Crystals that contain scandium: band gap, minimum optical phonon frequency and maximum zone-centre phonon frequency without LO shift

Below are the band gap, minimum optical phonon frequency and maximum zone-centre phonon frequency without LO shift of 8 crystals that contain scandium, each obtained from a WC calculation in SIESTA.

```
crystal    structure  band gap (eV)  min. optical phonon at Γ (cm⁻¹)  max. phonon at Γ, no LO shift (cm⁻¹)
ScInN2           R3m            1.3                              104                                585.82
LuSc2N3         Immm            0.0                              173                                563.01
ScZn3C2       P6/mmm            0.0                              -73                                475.12
Sc3TiN4        Pm-3m            0.0                              239                                568.09
ScAlO3           R-3            4.5                              235                                692.19
ScTaO4          Cmmm            2.5                               38                                817.60
ScAl2    cubic Laves            0.0                              156                                484.41
LuScO3        I4/mcm            0.8                             -358                                922.63
```

A higher maximum zone-centre phonon frequency without LO shift mostly goes with a larger band gap in this table. LuScO3 has a higher maximum zone-centre phonon frequency without LO shift than ScAlO3 (922.63 cm⁻¹ against 692.19 cm⁻¹). Its band gap is nevertheless smaller: 0.8 eV against 4.5 eV. Mean band gap: 2.6 eV for the 3 crystals that contain oxygen, 0.3 eV for the rest. Where the phonon table gives a negative frequency, the frequency is imaginary, and the structure is not stable in the form computed.